We calculated the mean nearest-neighbour distance and minimum direct gap of 9 crystals of four elements with PBEsol in VASP. The table reports the results.

| crystal | structure | mean nearest-neighbour distance (Å) | minimum direct gap (eV) |
|---|---|---|---|
| GeCN2O | P2_1 | 1.51 | 4.07 |
| Ba3P6N8O6 | P-3 | 1.73 | 4.60 |
| Ba2Ti3SnO9 | P4/mmm | 2.13 | 1.51 |
| ZrCu2PbS4 | Pm | 2.36 | 0.46 |
| Li2CdSiSe4 | I-4 | 2.39 | 2.46 |
| ZnCd2HgS4 | Pm | 2.43 | 0.71 |
| Al2In5As6P | Imm2 | 2.56 | 0.24 |
| Ba10P5Br4Cl | R-3m | 3.23 | 1.07 |
| Na2SnPbI6 | P4/mmm | 3.32 | 0.50 |

Among these crystals, Na2SnPbI6 reaches the largest mean nearest-neighbour distance. The crystal with the smallest mean nearest-neighbour distance is GeCN2O. As a rule, a larger minimum direct gap goes with a smaller mean nearest-neighbour distance, though the rule need not hold for every pair. The tendency does not hold for Ba10P5Br4Cl and ZrCu2PbS4. Although the minimum direct gap is larger for Ba10P5Br4Cl, at 1.07 eV compared with 0.46 eV, its mean nearest-neighbour distance of 3.23 Å is larger than the 2.36 Å of ZrCu2PbS4.